Formation energies of crystals of space group Pmmm

The 11 crystals of space group Pmmm in the table are listed with their formation energies. These were obtained from calculations with PBEsol in GPAW. Mean atomic masses are obtained from the formulas, independently of any calculation.

```
crystal      formation energy (eV/atom)  mean atomic mass (u)
Mg3HgF8                           -2.93                 35.46
HfNb2WO8                          -2.59                 56.34
Y2PICl2                           -1.60                 67.76
Sc2ZrAs2Se2                       -1.28                 69.85
Ti3TaSi4                          -0.53                 54.61
Ti2V2PdSi3                        -0.53                 48.54
Ti3NbGe4                          -0.49                 65.88
HfTi2V2Si3                        -0.44                 57.55
Fe3Co3Pt2                         -0.08                 91.81
Hg3Sb                              0.03                180.88
NiCuIrMo                           0.10                102.60
```

In the table, NiCuIrMo has the highest formation energy, at 0.10 eV/atom, and Mg3HgF8 has the lowest formation energy, at -2.93 eV/atom. A higher formation energy generally goes with a higher mean atomic mass. Compare HfTi2V2Si3 with Sc2ZrAs2Se2: the formation energy is -0.44 eV/atom and -1.28 eV/atom, so HfTi2V2Si3 has the higher formation energy. The mean atomic mass of HfTi2V2Si3 (57.55 u) is nevertheless lower than that of Sc2ZrAs2Se2 (69.85 u).